Films that contain niobium: density of states near the Fermi level and surface energy

The table lists density of states near the Fermi level and surface energy for 11 films that contain niobium, all calculated with PBEsol in VASP 6.6.1.

```
crystal,crystal structure,film,DOS within 0.2 eV of the Fermi level (states/eV per atom),surface energy (J/m²)
TaNbMo2(110),Heusler,4.5 Å,1.403,2.93
NbW(010),Cmme,9.1 Å,0.852,2.96
NbRuO4(100),Cmmm,9.7 Å,0.807,1.23
NbWC(11-20),P3m1,7.7 Å,0.754,3.64
TaNb3S8(100),Cmmm,8.5 Å,0.707,0.46
Nb2AsP(100),Imm2,8.4 Å,0.700,2.71
NbPdSi(001),Pnma,14.8 Å,0.669,2.51
Nb4CN2(100),I-4m2,6.6 Å,0.530,1.90
NbS2(001),rutile,4.9 Å,0.490,1.08
ZrNbCN(11-20),R3m,6.4 Å,0.408,3.05
Nb2CN(10-10),P-3m1,10.4 Å,0.388,2.63
```

The surface energy does not follow the density of states near the Fermi level in any clear way across these crystals. With a density of states near the Fermi level of 0.707 states/eV per atom and 0.700 states/eV per atom, TaNb3S8(100) and Nb2AsP(100) are close, but their surface energy differs clearly, 0.46 J/m² against 2.71 J/m².